### Outward shift of the neighbours, maximum shift of a host atom and defect formation energy of germanium vacancies in crystals that contain oxygen

For each of 8 germanium vacancies in crystals that contain oxygen, the outward shift of the neighbours, maximum shift of a host atom and defect formation energy were calculated using MACE-MPA-0 as implemented in MACE 0.3.16, and the results are collected in the following table.

| crystal | crystal structure | defect | mean outward shift of neighbours (Å) | max. shift of a host atom (Å) | defect formation energy (eV) |
|---|---|---|---|---|---|
| Ag2GeO3 | Pmmn | Ge vacancy, cell of 23 atoms | 0.330 | 0.394 | 7.2 |
| YNbGe2O8 | I-4 | Ge vacancy (site 2 of 2), cell of 23 atoms | 0.209 | 0.373 | 9.7 |
| MgGeO3 | R32 | Ge vacancy, cell of 39 atoms | 0.201 | 0.235 | 9.7 |
| HfTiGe2O8 | Immm | Ge vacancy, cell of 35 atoms | 0.204 | 0.428 | 10.0 |
| ScNbGe2O8 | I-4 | Ge vacancy (site 1 of 2), cell of 23 atoms | 0.185 | 0.317 | 10.2 |
| SiGeO4 | Cmmm | Ge vacancy, −2.25% biaxial strain in the (001) plane, cell of 23 atoms | 0.043 | 0.106 | 10.2 |
| HfGeO4 | I4_1/a | Ge vacancy, cell of 23 atoms | 0.154 | 0.165 | 10.6 |
| Si2GeO6 | C2 | Ge vacancy, cell of 35 atoms | -0.087 | 0.217 | 12.4 |

Across the table, the defect formation energy is highest for the Ge vacancy in Si2GeO6 (12.4 eV) and lowest for the Ge vacancy in Ag2GeO3 (7.2 eV). On the whole, the defect formation energy tends to be lower where the outward shift of the neighbours is larger. The Ge vacancy in HfTiGe2O8 and the Ge vacancy in MgGeO3 depart from this trend: the Ge vacancy in HfTiGe2O8 has the larger outward shift of the neighbours (0.204 Å against 0.201 Å), yet its defect formation energy is higher (10.0 eV against 9.7 eV). The defects considered are neutral. Defect energies are given with respect to the pure elements as the reservoirs for added or removed atoms.